Computed minimum direct gaps of crystals of space group Cm

This table holds calculated minimum direct gaps for 7 crystals of space group Cm. The calculations used PBE and were run in SIESTA 5.4.2. The mean atomic mass column is derived from the formulas, not from the calculations.

| crystal | mean atomic mass (u) | minimum direct gap (eV) |
|---|---|---|
| AlGa5As6 | 68.8 | 0.4 |
| AlIn3O6 | 46.7 | 1.3 |
| Al4SbAsP2 | 45.8 | 0.9 |
| TaNbAl2O8 | 38.0 | 3.7 |
| Sc2AlGa3N6 | 34.2 | 1.9 |
| Mg3CdO4 | 31.2 | 1.8 |
| ScAl2N3 | 23.5 | 3.6 |

Of the crystals in the table, TaNbAl2O8 has the largest minimum direct gap, at 3.7 eV, and AlGa5As6 has the smallest minimum direct gap, at 0.4 eV. The mean atomic mass and the minimum direct gap tend to move in opposite directions in this set. The tendency does not hold for TaNbAl2O8 and Mg3CdO4. With 38.0 u against 31.2 u, TaNbAl2O8 has the higher mean atomic mass, but its minimum direct gap, 3.7 eV, is larger than that of Mg3CdO4, 1.8 eV.